Below are 9 point defects in crystals that contain antimony with their maximum gap near the Fermi level and substitution energy. All values were calculated in GPAW at the PBEsol level.

| crystal | crystal structure | defect | max. gap near the Fermi level (eV) | substitution energy (eV) |
|---|---|---|---|---|
| GaAlSb2 | R3m | Zn-doped, cell of 28 atoms | 0.304 | 0.5 |
| LuNiSb | half-Heusler | Hf-doped, cell of 24 atoms | 0.325 | 0.7 |
| Al2Ga2SbAs3 | Amm2 | Cd-doped, cell of 48 atoms | 0.346 | 0.9 |
| SnSb2Te4 | – | Bi-doped, sheet, cell of 28 atoms | 0.391 | 0.7 |
| B3BiSbAs | P3m1 | Si-doped, cell of 24 atoms | 0.472 | 0.1 |
| GeBiSbTe4 | – | Sn-doped, sheet, cell of 28 atoms | 0.519 | -0.2 |
| Ca3SbN | Pm-3m | S-doped, cell of 35 atoms | 0.523 | 0.1 |
| Al2In2SbP3 | Pm | As-doped, cell of 32 atoms | 0.681 | 0.1 |
| Al2SbAs | R3m | P-doped, cell of 28 atoms | 0.735 | -1.0 |

Range of maximum gap near the Fermi level: from 0.304 eV for Zn-doped GaAlSb2 up to 0.735 eV for P-doped Al2SbAs. Where the substitution energy is higher, the maximum gap near the Fermi level tends to be smaller.

Compare Cd-doped Al2Ga2SbAs3 with Zn-doped GaAlSb2: Cd-doped Al2Ga2SbAs3 has the higher substitution energy (0.9 eV against 0.5 eV) but the larger maximum gap near the Fermi level (0.346 eV against 0.304 eV). The same happens with As-doped Al2In2SbP3 against Sn-doped GeBiSbTe4. As-doped Al2In2SbP3 shows the higher substitution energy, 0.1 eV to -0.2 eV, while its maximum gap near the Fermi level of 0.681 eV is larger than the 0.519 eV of Sn-doped GeBiSbTe4. Neutral defects only, with energies taken relative to the pure elements as the source and sink of atoms.